In this round I calculated band gaps for 10 crystals that contain gallium using VASP 6.6.1 with G0W0@PBE, and I list the values here. Before these calculations, the structures had been relaxed with PBE+D3(BJ). The column of mean atomic mass is derived from the formula of each crystal rather than calculated.

```
crystal	mean atomic mass (u)	band gap (eV)
AlGaCl6 (C2)	38.7	6.211
GaAlN2 (P-6m2)	31.2	2.781
LiGaS2 (P-4m2)	35.2	2.725
GaInS2 (P-3m1)	62.2	1.927
Ga4Se3S (Pm)	68.5	1.865
GaIn3S4 (P3m1)	67.8	1.522
AlGaTeSe (P3m1)	75.8	1.389
Ga2TeSe (P3m1)	86.5	0.952
AlGa2B3As3N3 (P-62m)	38.8	0.742
GaIn3TeSe3 (P3m1)	97.3	0.527
```

I find the largest band gap for AlGaCl6, at 6.211 eV, and the smallest band gap for GaIn3TeSe3, at 0.527 eV. On the whole, a lower mean atomic mass is mostly found in the crystals whose band gap is larger.

The trend fails for Ga4Se3S and AlGa2B3As3N3. Ga4Se3S leads in band gap, 1.865 eV to 0.742 eV, and yet its mean atomic mass of 68.5 u is higher than the 38.8 u of AlGa2B3As3N3. For the 3 entries that contain tellurium, I get a mean band gap of 0.956 eV. The other crystals give a mean of 2.539 eV.